For this screening we calculated the Poisson's ratio and Young's modulus of 6 crystals of space group P4/nmm using rev-vdW-DF2 as implemented in VASP, and the results are collected in the table. One column, the mean atomic mass, is simply worked out from the formula rather than calculated.

```
crystal,mean atomic mass (u),Poisson's ratio,Young's modulus (GPa)
CsLiSe,72.94,0.2476,32.9
PbO,111.60,0.2979,43.2
SnPbO2,89.48,0.2652,45.9
SnO,67.35,0.2438,60.7
NiO,37.35,0.3493,91.0
MgCdO2,42.18,0.2999,169.9
```

Sorting the table by mean atomic mass shows that the Young's modulus mostly goes the other way, so a higher mean atomic mass tends to go with a lower Young's modulus. Compare PbO with CsLiSe: the mean atomic mass is higher for PbO (111.60 u against 72.94 u), while the Young's modulus is higher (43.2 GPa against 32.9 GPa).